### Density of states near the Fermi level, Poisson's ratio, longitudinal speed of sound and transverse speed of sound of crystals of two elements

We calculated the density of states near the Fermi level, Poisson's ratio, longitudinal speed of sound and transverse speed of sound of 7 crystals of two elements with RPBE. The runs were done in SIESTA. The table shows the results.

| crystal | DOS within 0.2 eV of the Fermi level (states/eV per atom) | Poisson's ratio | longitudinal speed of sound (km/s) | transverse speed of sound (km/s) |
|---|---|---|---|---|
| HfN (rock salt) | 0.31 | 0.26 | 5.9 | 3.35 |
| HfN (WC type) | 0.81 | 0.26 | 5.6 | 3.20 |
| HfN (NiAs type) | 0.38 | 0.27 | 5.6 | 3.12 |
| HfN (wurtzite) | 0.71 | 0.38 | 4.8 | 2.07 |
| CoAg (WC type) | 0.98 | 0.33 | 4.3 | 2.14 |
| ZrTa (Cmmm) | 1.75 | 0.39 | 4.0 | 1.72 |
| MgCd3 (P-6m2) | 0.37 | 0.37 | 2.8 | 1.29 |

The longitudinal speed of sound ranges from 2.8 km/s for MgCd3 to 5.9 km/s for HfN (rock salt). The transverse speed of sound and the longitudinal speed of sound tend to rise together. A higher transverse speed of sound mostly goes with a higher longitudinal speed of sound. Compare CoAg and HfN (wurtzite). CoAg has a higher transverse speed of sound, 2.14 km/s against 2.07 km/s. Yet its longitudinal speed of sound is lower, 4.3 km/s against 4.8 km/s. Mean longitudinal speed of sound of the 4 crystals that contain hafnium: 5.5 km/s. Mean longitudinal speed of sound of the others: 3.7 km/s.